**Distance to the site's neighbours, change in volume per atom and substitution energy of platinum-doped crystals**

The table lists distance to the site's neighbours, change in volume per atom and substitution energy for 10 platinum-doped crystals, calculated with PBEsol in VASP 6.6.1.

| crystal | crystal structure | defect | mean distance to neighbours (Å) | change in volume (%) | substitution energy (eV) |
|---|---|---|---|---|---|
| Na2Cd3S4 | P-43m | Pt-doped, cell of 36 atoms | 2.3956 | −2.172 | 3.643 |
| LiNbO3 | R3c | Pt-doped, cell of 40 atoms | 1.9780 | −0.857 | 9.058 |
| Nb3Au | Pm-3n | Pt-doped, cell of 32 atoms | 2.8685 | −0.289 | −1.185 |
| BaPd2 | cubic Laves | Pt-doped, cell of 24 atoms | 2.7835 | −0.014 | −0.276 |
| ScInCu2 | Heusler | Pt-doped, cell of 32 atoms | 2.7707 | 0.807 | −1.134 |
| Ni3Cu3Sn2 | Pmm2 | Pt-doped, cell of 32 atoms | 2.6963 | 0.958 | −0.583 |
| TiFe | CsCl type | Pt-doped, cell of 32 atoms | 2.6113 | 1.596 | −0.432 |
| Mg3Ni20B6 | Fm-3m | Pt-doped, cell of 29 atoms | 2.1601 | 2.032 | −0.177 |
| Fe2CoNi | Pmm2 | Pt-doped, cell of 24 atoms | 2.5493 | 2.326 | −0.255 |
| CoSi2 | fluorite | Pt-doped, cell of 24 atoms | 2.4507 | 2.956 | 0.183 |

- The largest value of substitution energy is found for Pt-doped LiNbO3, the smallest for Pt-doped Nb3Au. The two values are 9.058 eV and −1.185 eV.
- A larger distance to the site's neighbours is mostly accompanied by a lower substitution energy.
- Compare Pt-doped BaPd2 (distance to the site's neighbours 2.7835 Å, substitution energy −0.276 eV) with Pt-doped Ni3Cu3Sn2 (distance to the site's neighbours 2.6963 Å, substitution energy −0.583 eV). Here the crystal with the larger distance to the site's neighbours has the higher substitution energy.

The energies listed are those of neutral defects, where atoms are exchanged with the pure elements.